What follows are 13 films with (010) faces with their mean nearest-neighbour distance, electron affinity, minimum direct gap and ionisation energy. Every value comes from our own LDA calculations in SIESTA.

```
crystal           crystal structure                    film  mean nearest-neighbour distance (Å)  electron affinity (eV)  minimum direct gap (eV)  ionisation energy (eV)
KClO3(010)                        –  11 Å, O at the surface                                 1.74                   2.124                    4.721                   6.846
TaVO5(010)                   P2_1/m                   5.6 Å                                 1.76                   5.089                    2.125                   7.023
K2SCl2O5(010)                     –  11 Å, S at the surface                                 1.79                   3.002                    3.346                   6.324
MgZnO2(010)                      Cm                   4.9 Å                                 1.89                   3.395                    2.287                   5.676
SrW2O6(010)                    C2/m                  17.6 Å                                 1.94                   4.765                    1.310                   5.999
Zr2TiO6(010)                      –  8 Å, Ti at the surface                                 1.94                   2.772                    2.368                   5.139
HfO2(010)                    P2_1/c                  10.4 Å                                 2.01                   1.529                    2.186                   3.714
ZrO2(010)                         –  8 Å, Zr at the surface                                 2.01                   1.383                    2.418                   3.802
Zn2SeS(010)                  Pmc2_1                  20.5 Å                                 2.34                   4.176                    1.810                   5.986
Ga3AsP2(010)                   Imm2                  11.7 Å                                 2.35                   4.366                    1.563                   5.202
Zn2CdHg3Te6(010)                 Cm                   6.7 Å                                 2.65                   3.521                    1.937                   5.458
Pb2TeSe(010)                      –  8 Å, Se at the surface                                 3.01                   4.591                    0.466                   5.057
PbTe(010)                         –  8 Å, Te at the surface                                 3.08                   4.360                    0.536                   4.896
```

Of all the entries, PbTe(010) has the largest mean nearest-neighbour distance, at 3.08 Å, and KClO3(010) has the smallest, at 1.74 Å. Where the minimum direct gap is larger, the mean nearest-neighbour distance is usually smaller. For ZrO2(010) and TaVO5(010) the rule breaks down. The minimum direct gap is 2.418 eV for ZrO2(010) and 2.125 eV for TaVO5(010), while the mean nearest-neighbour distance is 2.01 Å for ZrO2(010) and 1.76 Å for TaVO5(010), so the mean nearest-neighbour distance of ZrO2(010) is larger. A further exception comes from comparing Zn2CdHg3Te6(010) with SrW2O6(010). For minimum direct gap, Zn2CdHg3Te6(010) reaches 1.937 eV and SrW2O6(010) reaches 1.310 eV, so the minimum direct gap of Zn2CdHg3Te6(010) is larger. Even so, the mean nearest-neighbour distance of Zn2CdHg3Te6(010) (2.65 Å) is larger than that of SrW2O6(010) (1.94 Å).